The table holds calculated minimum direct gap and effective electron mass for 15 crystals that contain sodium. The method was mBJ, and the program was VASP. The crystal structures were relaxed beforehand with PBEsol. The mean atomic mass was worked out from the formula. It is not a result of the calculations.

| crystal | structure | mean atomic mass (u) | minimum direct gap (eV) | electron mass (mₑ) |
|---|---|---|---|---|
| RbNaH2O2 | Pm | 23.7 | 6.61 | 0.66 |
| NaHO | R3m | 13.3 | 6.96 | 0.60 |
| Na2Zn2SeC | P4mm | 44.6 | 1.75 | 0.72 |
| KNaMgF4 | I4mm | 23.2 | 10.81 | 0.65 |
| NaRhO2 | R-3m | 39.5 | 2.98 | 1.34 |
| NaLiAs2Se4 | Cm | 62.0 | 0.74 | 0.12 |
| NaAsTeSe | P3m1 | 76.1 | 0.85 | 0.29 |
| Na7LiO4 | C2/m | 19.3 | 4.18 | 0.61 |
| CsNaNiF6 | F-43m | 36.5 | 4.14 | 8.12 |
| CsNaI2O8 | R-3m | 44.8 | 4.97 | 1.02 |
| Na3AsSe3 | P2_13 | 54.4 | 2.72 | 2.25 |
| Na2NbBiO6 | R-3 | 44.4 | 2.14 | 0.42 |
| NaBiTeSe | P3m1 | 109.6 | 1.13 | 0.41 |
| NaH2N | Fddd | 9.8 | 5.10 | 0.62 |
| Na2WSnO6 | R-3 | 44.5 | 3.92 | 0.57 |

The minimum direct gap ranges from 0.74 eV for NaLiAs2Se4 to 10.81 eV for KNaMgF4. The minimum direct gap and the mean atomic mass mostly move in opposite ways. A crystal with a larger minimum direct gap usually has a lower mean atomic mass. CsNaI2O8 has a larger minimum direct gap than NaRhO2 (4.97 eV against 2.98 eV). Yet its mean atomic mass is higher: 44.8 u against 39.5 u. The mean minimum direct gap is 1.44 eV for the 5 crystals that contain selenium. For the others it is 5.18 eV.